**Calculated values for point defects in crystals that contain phosphorus, distance to the site's neighbours and change in volume per atom**

For 14 point defects in crystals that contain phosphorus we calculated the distance to the site's neighbours and change in volume per atom with PBE, using GPAW 26.7.0. The results are collected in the table below.

| crystal | crystal structure | defect | mean distance to neighbours (Å) | change in volume (%) |
|---|---|---|---|---|
| InBP2 | P-4m2 | Si-doped, cell of 32 atoms | 2.2963 | -2.2 |
| TaNb2P3 | C2 | 12.5% Mo | 2.5126 | -0.9 |
| Al3AsP2 | Cm | Se-doped, cell of 24 atoms | 2.5466 | -0.4 |
| MoP | WC type | 25% S | 2.4619 | 0.1 |
| WMoAsP3 | Cm | 16.7% Se | 2.5920 | 0.3 |
| TaNbP2 | Imm2 | 11.1% Hf, −2% biaxial strain in the (001) plane | 2.5599 | 0.5 |
| MnP4 | P-1 | 25% Fe | 2.2649 | 0.7 |
| Ga3SbP2 | P3m1 | 25% Te | 2.7475 | 1.0 |
| TaP | WC type | 12.5% Te, −1.2% biaxial strain in the (0001) plane | 2.6728 | 2.3 |
| Mn2P | P-62m | 16.7% Se | 2.5228 | 2.8 |
| BaAl2P2 | P6_3/mmc | 25% Ge | 2.5015 | 3.2 |
| LaFe4P12 | Im-3 | 25% Al | 2.4742 | 4.7 |
| In4As3P | Pmm2 | 16.7% Te | 2.9280 | 4.9 |
| CoP3 | Im-3 | 8.33% Te | 2.4666 | 5.3 |

The largest distance to the site's neighbours in the table belongs to In4As3P with 16.7% Te, and the smallest distance to the site's neighbours belongs to MnP4 with 25% Fe. In this table, change in volume per atom and distance to the site's neighbours show no clear relation to each other.